Calculated shear modulus and maximum zone-centre phonon frequency without LO shift of crystals of three elements

Below, 11 crystals of three elements are compared by their shear modulus and maximum zone-centre phonon frequency without LO shift, each calculated with PBE as implemented in VASP 6.6.1.

<table>
<tr><th>crystal</th><th>shear modulus (GPa)</th><th>max. phonon at Γ, no LO shift (cm⁻¹)</th></tr>
<tr><td>HgCdTe2 (P3m1)</td><td>12.70</td><td>130.9</td></tr>
<tr><td>Y2ZnRh (P4/mmm)</td><td>30.14</td><td>178.5</td></tr>
<tr><td>MgCdAg2 (Heusler)</td><td>20.84</td><td>196.5</td></tr>
<tr><td>Zr4CoAu (I422)</td><td>22.02</td><td>204.2</td></tr>
<tr><td>ScAlSb2 (R3m)</td><td>9.05</td><td>284.8</td></tr>
<tr><td>Mg3Se2S (P3m1)</td><td>17.34</td><td>349.8</td></tr>
<tr><td>Al4As3P (Cm)</td><td>41.58</td><td>401.6</td></tr>
<tr><td>Si4GeSn (Imm2)</td><td>49.53</td><td>445.7</td></tr>
<tr><td>ZnCdO2 (P3m1)</td><td>25.99</td><td>508.0</td></tr>
<tr><td>MgSiO3 (R-3)</td><td>119.07</td><td>758.6</td></tr>
<tr><td>InBN2 (P-4m2)</td><td>109.33</td><td>864.6</td></tr>
</table>

Looking down the table, the crystals with a higher shear modulus mostly show a higher maximum zone-centre phonon frequency without LO shift as well. Not every crystal follows this pattern. Compare Y2ZnRh and Mg3Se2S, whose shear modulus values are 30.14 GPa and 17.34 GPa, respectively. Although the shear modulus of Y2ZnRh is higher, its maximum zone-centre phonon frequency without LO shift (178.5 cm⁻¹) is lower than that of Mg3Se2S (349.8 cm⁻¹). Among these crystals, InBN2 has the highest maximum zone-centre phonon frequency without LO shift at 864.6 cm⁻¹, while HgCdTe2 has the lowest at 130.9 cm⁻¹.